### Results for crystals of two elements: c-axis product of resistivity and mean free path, basal-plane Drude plasma energy and density

For this part of the work we calculated the c-axis product of resistivity and mean free path, basal-plane Drude plasma energy and density of 9 crystals of two elements, using PBEsol as implemented in VASP, and the results are collected in the table below. Unlike the other columns, the mean atomic mass was not calculated but taken from the formula of each crystal.

```
crystal  structure  c-axis product of resistivity and mean free path (×10⁻¹⁶ Ω m²)  basal-plane Drude plasma energy (eV)  density (g/cm³)  mean atomic mass (u)
Zr3Sn       I4/mmm                                                            14.9                                 4.224              7.5                 98.10
FeAg        P4/mmm                                                             8.3                                 6.712              9.6                 81.86
MgCu2       P6/mmm                                                             7.3                                 8.711              6.0                 50.47
Pt2Si       I4/mmm                                                             6.3                                 6.029             15.1                139.41
PdBi     NiAs type                                                            10.9                                 7.175             11.9                157.70
Hf2Al       I4/mcm                                                             8.7                                 3.153             10.8                127.99
LiTi2       I4/mmm                                                            14.3                                 3.530              3.2                 34.22
AuPt          R-3m                                                            10.8                                 7.183             20.4                196.03
BaMg4       I4/mmm                                                            15.3                                 5.188              2.5                 46.91
```

In most cases, the crystals whose density is higher are also those whose mean atomic mass is higher. This tendency does not hold everywhere. FeAg has a higher density than Zr3Sn (9.6 g/cm³ against 7.5 g/cm³), yet its mean atomic mass of 81.86 u is lower than the 98.10 u of Zr3Sn. In spite of its heavier atoms, Zr3Sn is less dense than FeAg, and this is explained by the larger volume per atom of Zr3Sn: 21.8 Å³, while that of FeAg is 14.2 Å³. Because density equals mean atomic mass over volume per atom, this is sufficient to reverse the order set by the masses.